# A table of surface energy, net spin moment per atom, work function and density of states near the Fermi level for films that contain iron

Using PBEsol as implemented in VASP, we computed the surface energy, net spin moment per atom, work function and density of states near the Fermi level of 9 films that contain iron, and the table shows them side by side.

| crystal | crystal structure | film | surface energy (J/m²) | net moment per atom (μB) | work function (eV) | DOS within 0.2 eV of the Fermi level (states/eV per atom) |
|---|---|---|---|---|---|---|
| FeCo8(100) | I4/mmm | 11.1 Å | 2.9 | 1.7 | 4.489 | 1.15 |
| FeNi2(110) | I4/mmm | 3.5 Å | 2.6 | 1.4 | 4.812 | 1.15 |
| FeCo2(11-20) | P-6m2 | 4.9 Å | 2.7 | 2.1 | 4.377 | 1.06 |
| Fe2CoNi(110) | Pmmm | 4.0 Å | 2.4 | 2.0 | 4.930 | 1.02 |
| FeMoSi2(100) | P2_1 | 13.9 Å | 3.0 | 0.2 | 3.950 | 0.83 |
| Fe2O3(10-11) | R-3c | 5.8 Å | 1.7 | 0.8 | 5.244 | 0.78 |
| FeTe2(010) | Pnnm | 12.3 Å | 1.1 | 0.3 | 4.795 | 0.75 |
| Al5FeCu4(010) | C2/m | 8.0 Å | 1.6 | 0.2 | 4.653 | 0.54 |
| FeNiB2(010) | Pmc2_1 | 3.9 Å | 2.9 | 0.5 | 5.295 | 0.52 |

A higher density of states near the Fermi level generally goes with a larger net spin moment per atom here, although individual crystals may not follow it. One pair that goes against it is FeMoSi2(100) and FeNiB2(010). Although FeMoSi2(100) has the higher density of states near the Fermi level, 0.83 states/eV per atom compared with 0.52 states/eV per atom, its net spin moment per atom of 0.2 μB is smaller than the 0.5 μB of FeNiB2(010). FeNi2(110) and Fe2CoNi(110) also go against the trend: FeNi2(110) has the higher density of states near the Fermi level, 1.15 states/eV per atom against 1.02 states/eV per atom, yet its net spin moment per atom is smaller than that of Fe2CoNi(110), 1.4 μB against 2.0 μB.